### Computed maximum shift of a host atom and outward shift of the neighbours for point defects in crystals that contain carbon

This memo covers 8 point defects in crystals that contain carbon. Their maximum shift of a host atom and outward shift of the neighbours come from PBEsol calculations run in VASP and are given in the table that follows.

```
crystal   crystal structure                                                                       defect  max. shift of a host atom (Å)  mean outward shift of neighbours (Å)
TaC                  P6_3mc                                   Ta vacancy (site 2 of 2), cell of 31 atoms                          0.676                                  0.21
NbSi2C3               I-4m2                          C vacancy (next to 2 Nb and 2 Si), cell of 29 atoms                          0.236                                 -0.13
SiC                   I-4m2    C-on-Si antisite, +1% biaxial strain in the (001) plane, cell of 32 atoms                          0.218                                 -0.22
C                  P6_3/mmc                                                  C vacancy, cell of 47 atoms                          0.111                                  0.11
Ta3Nb2C5               C2/m                                    C vacancy (site 1 of 3), cell of 29 atoms                          0.077                                  0.07
Zr6CN5                P-3m1                                    N vacancy (site 3 of 3), cell of 35 atoms                          0.072                                  0.07
Si4GeC3               P-43m                                          Si-on-Ge antisite, cell of 32 atoms                          0.018                                 -0.02
TaNbCN               P6_3mc  C-on-N antisite, −0.8% biaxial strain in the (0001) plane, cell of 32 atoms                          0.016                                 -0.01
```

The outward shift of the neighbours spans a range from -0.22 Å for the C-on-Si antisite in SiC up to 0.21 Å for the Ta vacancy in TaC. Comparing the maximum shift of a host atom column with the outward shift of the neighbours column, we find no clear pattern between the two. Splitting the table by whether the crystals contain silicon gives a mean outward shift of the neighbours of -0.12 Å for those 3 crystals and 0.09 Å for the rest.